### The density and volume per atom of crystals that contain tungsten

In this table you will find 7 crystals that contain tungsten. I computed their density and volume per atom with PBE, running VASP. The mean atomic mass in the table is not a result of the calculations. It follows directly from the formula.

```json
[
  {"crystal": "TiW3C4", "structure": "P4/mmm", "mean atomic mass (u)": 81, "density (g/cm³)": 12.92, "volume per atom (Å³)": 10.4},
  {"crystal": "Li2W", "structure": "P-6m2", "mean atomic mass (u)": 66, "density (g/cm³)": 6.70, "volume per atom (Å³)": 16.3},
  {"crystal": "PtW2", "structure": "cubic Laves", "mean atomic mass (u)": 188, "density (g/cm³)": 18.60, "volume per atom (Å³)": 16.8},
  {"crystal": "Ir4W", "structure": "P4/mmm", "mean atomic mass (u)": 191, "density (g/cm³)": 18.02, "volume per atom (Å³)": 17.6},
  {"crystal": "RbWF3", "structure": "cubic perovskite", "mean atomic mass (u)": 65, "density (g/cm³)": 5.93, "volume per atom (Å³)": 18.3},
  {"crystal": "WBi", "structure": "CsCl type", "mean atomic mass (u)": 196, "density (g/cm³)": 16.01, "volume per atom (Å³)": 20.4},
  {"crystal": "Nb2W", "structure": "P4/mmm", "mean atomic mass (u)": 123, "density (g/cm³)": 9.97, "volume per atom (Å³)": 20.5}
]
```

If I compare two crystals from the table, the one with the higher mean atomic mass more often than not has the higher density. Compare WBi and PtW2. The mean atomic mass is 196 u for WBi and 188 u for PtW2, the density 16.01 g/cm³ and 18.60 g/cm³. Here the crystal with the higher mean atomic mass has the lower density, contrary to the trend. Density is mass over volume per atom, so WBi can be less dense than PtW2 with heavier atoms only because each atom takes more room, at 20.4 Å³ against 16.8 Å³.